The table below lists the maximum atomic spin moment and maximum gap near the Fermi level of 9 nitrogen-doped crystals that contain oxygen. All values were calculated with LDA in CP2K. These calculations were performed on structures relaxed in advance with r2SCAN.

<table>
<tr><th>crystal</th><th>crystal structure</th><th>defect</th><th>max. spin moment of an atom (μB)</th><th>max. gap near the Fermi level (eV)</th></tr>
<tr><td>Mn2CrO4</td><td>C2/c</td><td>N-doped, cell of 28 atoms</td><td>4.546</td><td>0.28</td></tr>
<tr><td>K2O</td><td>antifluorite</td><td>N-doped, cell of 24 atoms</td><td>0.982</td><td>1.12</td></tr>
<tr><td>GeSnO4</td><td>P2/c</td><td>N-doped, cell of 24 atoms</td><td>0.906</td><td>1.10</td></tr>
<tr><td>ScAl2GaO6</td><td>Imm2</td><td>N-doped, cell of 40 atoms</td><td>0.836</td><td>1.08</td></tr>
<tr><td>Rb2MoO4</td><td>C2/m</td><td>N-doped, cell of 28 atoms</td><td>0.820</td><td>3.06</td></tr>
<tr><td>Sc2O3</td><td>C2/m</td><td>N-doped, cell of 30 atoms</td><td>0.786</td><td>2.53</td></tr>
<tr><td>CdH2O2</td><td>–</td><td>N-doped, sheet, cell of 35 atoms</td><td>0.682</td><td>1.76</td></tr>
<tr><td>ZrO2</td><td>P4_2/nmc</td><td>N-doped, cell of 24 atoms</td><td>0.671</td><td>2.61</td></tr>
<tr><td>MgZnO2</td><td>P3m1</td><td>N-doped, cell of 36 atoms</td><td>0.662</td><td>1.13</td></tr>
</table>

The maximum gap near the Fermi level ranged from 0.28 eV for N-doped Mn2CrO4 to 3.06 eV for N-doped Rb2MoO4. On the whole, the maximum gap near the Fermi level decreased as the maximum atomic spin moment increased, so that crystals with a larger maximum atomic spin moment mostly had a smaller maximum gap near the Fermi level. This did not hold for N-doped Rb2MoO4 and N-doped MgZnO2. The maximum atomic spin moment of N-doped Rb2MoO4, 0.820 μB, exceeded that of N-doped MgZnO2, 0.662 μB, but the maximum gap near the Fermi level of N-doped Rb2MoO4 was larger, at 3.06 eV against 1.13 eV.